For 6 crystals of four elements, the band gap and effective electron mass given below were obtained from TM calculations performed with VASP. These calculations were performed on structures relaxed earlier with HSE06.

| crystal | structure | band gap (eV) | electron mass (mₑ) |
|---|---|---|---|
| GaBiTeO6 | P312 | 2.58 | 0.470 |
| ScZrTaO6 | P4_2nm | 3.42 | 1.395 |
| ZnAlSbTe | R3m | 1.37 | 0.133 |
| B8SbAsP6 | Amm2 | 0.98 | 0.302 |
| SrAlGaS4 | P4/nbm | 2.85 | 0.406 |
| Mg2ZnCdSe4 | I-42m | 1.88 | 0.158 |

The band gap is largest for ScZrTaO6 (3.42 eV) and smallest for B8SbAsP6 (0.98 eV). Crystals with a larger effective electron mass tend to have a larger band gap as well. An exception is GaBiTeO6: its effective electron mass (0.470 mₑ) is larger than that of SrAlGaS4 (0.406 mₑ), yet its band gap (2.58 eV) is smaller than that of SrAlGaS4 (2.85 eV).